For 12 films that contain germanium, the mean nearest-neighbour distance and surface energy were calculated with PET-MAD-S 1.6, using UPET. The values are given in the table below.

| crystal | crystal structure | film | mean nearest-neighbour distance (Å) | surface energy (J/m²) |
|---|---|---|---|---|
| MgGeN2(11-20) | P3m1 | 8.0 Å | 1.85 | 1.297 |
| Sr2Ca2SiGe(100) | Pmn2_1 | 7.4 Å | 2.97 | 0.842 |
| SrCo2Ge2(101) | I4/mmm | 7.5 Å | 2.40 | 1.299 |
| PtGe4(100) | P4/nbm | 12.0 Å | 2.52 | 0.812 |
| VWGe4(110) | C2/m | 9.1 Å | 2.61 | 1.588 |
| GeSe2(110) | I-42d | 12.8 Å | 2.32 | 0.486 |
| Si2GeN4(010) | P2_1/m | 4.5 Å | 1.69 | 2.841 |
| Si6GeC(11-20) | P3m1 | 9.2 Å | 2.16 | 0.890 |
| GePb4C3(11-20) | P3m1 | 5.9 Å | 2.04 | −0.356 |
| Si3Ge2C(100) | Imm2 | 3.6 Å | 1.98 | 0.982 |
| CaGeN2(110) | I-42d | 5.7 Å | 1.96 | 1.406 |
| TiGe2(100) | Fddd | 6.3 Å | 2.52 | 1.601 |

In this set, the surface energy is highest for Si2GeN4(010) and lowest for GePb4C3(11-20), with values of 2.841 J/m² and −0.356 J/m². No consistent connection is found between the mean nearest-neighbour distance and the surface energy of the crystals listed.